## Crystals of space group R3m compared by density, effective hole mass, volume per atom and effective electron mass

Each row is one of 12 crystals of space group R3m, with its calculated density, effective hole mass, volume per atom and effective electron mass. The method was optB88-vdW, and the program was SIESTA.

| crystal | density (g/cm³) | hole mass (mₑ) | volume per atom (Å³) | electron mass (mₑ) |
|---|---|---|---|---|
| NaPO3 | 2.5 | 2.0 | 13.78 | 0.57 |
| LiInH2F2 | 3.9 | 0.9 | 11.45 | 0.56 |
| Mg7Se3S4 | 2.5 | 0.8 | 24.93 | 0.23 |
| Mg5Se2S3 | 2.5 | 0.8 | 24.82 | 0.23 |
| InPO3 | 5.3 | 0.8 | 12.21 | 0.15 |
| WS2 | 7.4 | 0.7 | 18.46 | 0.61 |
| Al2SeS | 2.8 | 0.5 | 24.08 | 0.48 |
| InBN2 | 5.8 | 0.3 | 10.93 | 0.16 |
| B7Sb3P4 | 4.5 | 0.3 | 14.97 | 0.37 |
| Cd7Se3S4 | 5.0 | 0.3 | 27.56 | 0.08 |
| Zn4TeSe3 | 5.3 | 0.2 | 24.71 | 0.08 |
| AlIn4P5 | 4.1 | 0.1 | 25.73 | 0.06 |

Where the effective electron mass is larger, the effective hole mass is mostly larger too. One exception is B7Sb3P4. Its effective electron mass is larger than that of InPO3, 0.37 mₑ against 0.15 mₑ. Yet its effective hole mass is smaller, 0.3 mₑ against 0.8 mₑ.

The largest effective electron mass belongs to WS2 (0.61 mₑ), and the smallest effective electron mass to AlIn4P5 (0.06 mₑ). NaPO3 and LiInH2F2 match in effective electron mass (0.57 mₑ, 0.56 mₑ) but not in effective hole mass (2.0 mₑ, 0.9 mₑ).